Here I report calculated distance to the site's neighbours and maximum gap near the Fermi level for 15 point defects in crystals that contain silicon. All values come from PBEsol calculations carried out in Quantum ESPRESSO 7.5.

| crystal | crystal structure | defect | mean distance to neighbours (Å) | max. gap near the Fermi level (eV) |
|---|---|---|---|---|
| SiO2 | P3_221 | 16.7% N | 1.7052 | 4.1 |
| ZnSiO3 | R32 | Al-doped, cell of 40 atoms | 1.9194 | 3.3 |
| SiGeN2O | Cm | F-doped, cell of 30 atoms | 1.8198 | 3.3 |
| SiN2 | Pa-3 | Sb-doped, cell of 24 atoms | 2.1505 | 2.6 |
| HfSi3O8 | C2/m | 6.25% N | 1.9008 | 2.3 |
| Si3Ge3N8 | Imm2 | Sb-doped, cell of 28 atoms | 2.0756 | 1.8 |
| Si3GeO8 | P-4 | As-doped, cell of 24 atoms | 2.3253 | 1.7 |
| SiC | R3m | 4.76% Al | 1.9828 | 1.6 |
| Si3Sn3N8 | Pm | Al-doped, cell of 28 atoms | 1.9064 | 1.5 |
| ZnSiN2 | R3m | Ge-doped, −1.2% biaxial strain in the (0001) plane, cell of 28 atoms | 2.2188 | 1.1 |
| TiSi2C3 | P3m1 | Hf-doped, cell of 48 atoms | 2.0953 | 1.1 |
| SiSn3O8 | Cmmm | N-doped, cell of 24 atoms | 2.0157 | 1.0 |
| Si | diamond | 1.85% Al | 2.4121 | 0.4 |
| SrCaSi | Pnma | 12.5% As | 3.2730 | 0.4 |
| SiGe | zinc blende | 12.5% Ga | 2.4099 | 0.3 |

As a rule, though not without exceptions, the crystals with a larger maximum gap near the Fermi level are those whose distance to the site's neighbours is smaller. An exception is found for Sb-doped SiN2 and Al-doped Si3Sn3N8: the maximum gap near the Fermi level of Sb-doped SiN2 is larger (2.6 eV against 1.5 eV), yet its distance to the site's neighbours is larger (2.1505 Å against 1.9064 Å). Averaged over the 6 crystals that contain oxygen, the maximum gap near the Fermi level is 2.6 eV. The remaining crystals average 1.2 eV. SiO2 with 16.7% N shows the largest maximum gap near the Fermi level in the table, 4.1 eV, while SiGe with 12.5% Ga shows the smallest, 0.3 eV.